Computed band gap, effective hole mass and effective electron mass for crystals that contain sulfur

For 10 crystals that contain sulfur, the table gives the band gap, effective hole mass and effective electron mass. These are calculated values, obtained with LAK in VASP. All calculations start from structures relaxed with r2SCAN+D3(BJ). Only the mean atomic mass is not a calculated result. It is obtained from the chemical formula.

```
crystal    structure  band gap (eV)  mean atomic mass (u)  hole mass (mₑ)  electron mass (mₑ)
Hf2TiS6         C2/m           0.90                    66            0.72                0.81
Mo2TeSe2S     P2_1/m           1.01                    85            1.09                0.67
Al4TeSeS2       P3m1           1.02                    47            0.31                0.70
WMoSeS3         P3m1           1.04                    76            0.72                0.58
WS2         P6_3/mmc           1.18                    83            0.64                0.54
Sn3Se4S2        P3m1           1.21                    82            0.66                0.40
Sn2Se3S       P2_1/m           1.27                    84            0.47                0.37
SnSeS         P6_3mc           1.33                    77            0.91                0.37
ZrHfSnS6        P3m1           1.47                    65            0.89                0.66
GaInS3        Cmc2_1           2.74                    56            0.84                0.29
```

The effective electron mass and the band gap tend to move in opposite directions, so a larger effective electron mass usually comes with a smaller band gap. Compare ZrHfSnS6 and Sn3Se4S2. The effective electron mass is larger for ZrHfSnS6 (0.66 mₑ against 0.40 mₑ), but the band gap of ZrHfSnS6 is larger (1.47 eV against 1.21 eV), contrary to the trend.